**Calculated ionisation energy, minimum direct gap, surface energy and electron affinity for films with (11-20) faces**

The numbers below are calculated, not measured: ionisation energy, minimum direct gap, surface energy and electron affinity for 15 films with (11-20) faces, obtained with PBE in Quantum ESPRESSO.

```
crystal,crystal structure,film,ionisation energy (eV),minimum direct gap (eV),surface energy (J/m²),electron affinity (eV)
AlInO3(11-20),R3m,11.5 Å,6.39,1.5,1.140,4.857
ZnCdTeSe(11-20),R3m,4.4 Å,5.58,2.1,0.194,3.528
Mg2BeCd2Te5(11-20),R3m,9.0 Å,5.53,1.9,0.190,3.597
MgCd2Te3(11-20),P3m1,7.0 Å,5.40,1.7,0.257,3.653
Al2Ga3As5(11-20),R3m,4.1 Å,5.38,1.8,0.488,3.650
In5AsP4(11-20),R3m,4.2 Å,5.34,1.8,0.434,3.580
ZnHgTeSe(11-20),R3m,6.6 Å,5.32,1.1,0.113,4.202
Al4GaAs5(11-20),R3m,6.1 Å,5.28,0.4,0.720,4.947
NaYS2(11-20),R-3m,8.0 Å,5.05,2.5,0.773,2.579
Al3Sb2As(11-20),P3m1,6.4 Å,5.04,0.2,0.576,4.887
Li2IrReO6(11-20),R-3,5.1 Å,4.95,0.4,0.862,4.546
Al3In2Sb4As(11-20),R3m,8.9 Å,4.82,1.1,0.388,3.952
SnPbTeSe(11-20),R3m,8.9 Å,4.65,0.9,0.204,3.796
Y2O3(11-20),P-3m1,3.7 Å,4.61,3.1,1.139,1.833
Na3Li3Bi2(11-20),P-6m2,13.0 Å,3.63,0.2,0.301,3.439
```

Of all the entries, ZnHgTeSe(11-20) has the lowest surface energy (0.113 J/m²), while AlInO3(11-20) has the highest (1.140 J/m²). If you compare the ionisation energy column with the surface energy column, there is no clear pattern between them in this set. With an ionisation energy of 4.65 eV for SnPbTeSe(11-20) and 4.61 eV for Y2O3(11-20), the two are close in that respect, yet the surface energy is quite different (0.204 J/m² versus 1.139 J/m²).